## Crystals that contain sulfur compared by density, formation energy and mean nearest-neighbour distance

For 9 crystals that contain sulfur, density, formation energy and mean nearest-neighbour distance were calculated with PBE, using VASP 6.6.1. The results are collected below. The mean atomic mass needs no calculation, since it follows from each formula.

| crystal | density (g/cm³) | formation energy (eV/atom) | mean nearest-neighbour distance (Å) | mean atomic mass (u) |
|---|---|---|---|---|
| Mg4As2S (P3m1) | 2.40 | -0.5699 | 2.4802 | 39.9 |
| MgZn5S6 (P3m1) | 3.64 | -0.8999 | 2.3639 | 45.3 |
| Ba2ZnSO6 (Fm-3m) | 6.21 | -1.6782 | 2.0067 | 46.8 |
| PdS (rock salt) | 7.13 | -0.1476 | 2.5263 | 69.2 |
| GaIn3Se2S4 (P1) | 5.03 | -0.4715 | 2.5282 | 70.0 |
| Cd2SeS (Ima2) | 5.00 | -0.6214 | 2.6005 | 84.0 |
| Cd7Te2Se2S3 (Imm2) | 5.16 | -0.5602 | 2.6398 | 92.6 |
| MgHg5Se3S3 (P3m1) | 6.68 | -0.3575 | 2.6052 | 113.4 |
| HgPbTeS (R3m) | 6.55 | -0.1497 | 2.8105 | 141.9 |

No crystal in the table exceeds the density of PdS, 7.13 g/cm³, and none falls below that of Mg4As2S, 2.40 g/cm³. For most crystals, the higher the formation energy, the higher the density. Compare Mg4As2S and Ba2ZnSO6. With -0.5699 eV/atom, the formation energy of Mg4As2S is higher than the -1.6782 eV/atom of Ba2ZnSO6, yet its density, 2.40 g/cm³, is lower than 6.21 g/cm³. Similar formation energy does not mean similar density: Mg4As2S and Cd7Te2Se2S3 have formation energies of -0.5699 eV/atom and -0.5602 eV/atom, yet densities of 2.40 g/cm³ and 5.16 g/cm³.